### Band gap, volume per atom and density of crystals that contain sulfur

We calculated the band gap, volume per atom and density for 7 crystals that contain sulfur, using revPBE in ABINIT 10.8.3, and collected the results in the table that follows. The mean atomic mass isn't a result of the calculations. It follows directly from the formula.

| crystal | band gap (eV) | mean atomic mass (u) | volume per atom (Å³) | density (g/cm³) |
|---|---|---|---|---|
| Li2S (antifluorite) | 3.54 | 15.3 | 16.02 | 1.6 |
| MgS (rock salt) | 2.83 | 28.2 | 18.28 | 2.6 |
| SrS (rock salt) | 2.68 | 59.8 | 28.56 | 3.5 |
| BaS (rock salt) | 2.34 | 84.7 | 34.31 | 4.1 |
| ZrHfS4 (P-4m2) | 0.92 | 66.3 | 21.05 | 5.2 |
| CaPbS2 (P4/mmm) | 0.90 | 77.8 | 26.08 | 5.0 |
| HfTiS4 (P-4m2) | 0.32 | 59.1 | 19.85 | 4.9 |

Looking across the table, a larger band gap tends to come with a lower density. Compare ZrHfS4 with HfTiS4. The band gap is larger for ZrHfS4 (0.92 eV against 0.32 eV), but the density of ZrHfS4 is higher (5.2 g/cm³ against 4.9 g/cm³). If you run down the column, Li2S has the largest band gap at 3.54 eV, and HfTiS4 has the smallest at 0.32 eV.